**Transverse speed of sound and volume per atom for a set of crystals of space group P2/m that contain molybdenum**

For 12 crystals of space group P2/m that contain molybdenum, the transverse speed of sound and volume per atom were calculated with EAM, using LAMMPS, and the results are collected in the following table.

| crystal | transverse speed of sound (km/s) | volume per atom (Å³) |
|---|---|---|
| WMo3 | 3.265 | 15.75 |
| NiMo3 | 3.090 | 14.95 |
| TiMo7 | 3.437 | 15.83 |
| TaW2Mo | 2.733 | 16.28 |
| TiTaMo2 | 2.826 | 16.57 |
| AlAgPt2Mo12 | 3.155 | 16.26 |
| AgMo3 | 2.974 | 16.40 |
| TaWMo2 | 2.843 | 16.22 |
| W3Mo5 | 3.163 | 15.83 |
| TaW6Mo | 2.799 | 16.08 |
| ZrW2Mo | 2.795 | 17.00 |
| TiMo3 | 3.360 | 16.08 |

If the crystals are compared pairwise, the one with the larger volume per atom mostly has the lower transverse speed of sound. The trend does not hold for TiMo3 and NiMo3: although TiMo3 has the larger volume per atom of the two (16.08 Å³ against 14.95 Å³), its transverse speed of sound of 3.360 km/s is higher than the 3.090 km/s of NiMo3. A second departure from the trend is seen for AgMo3 and TaW6Mo. Here the larger volume per atom is held by AgMo3, at 16.40 Å³ as opposed to 16.08 Å³, whereas its transverse speed of sound of 2.974 km/s is higher than the value of 2.799 km/s calculated for TaW6Mo. At one end of the range lies ZrW2Mo, whose volume per atom of 17.00 Å³ is the largest in the table. At the other end lies NiMo3, with 14.95 Å³.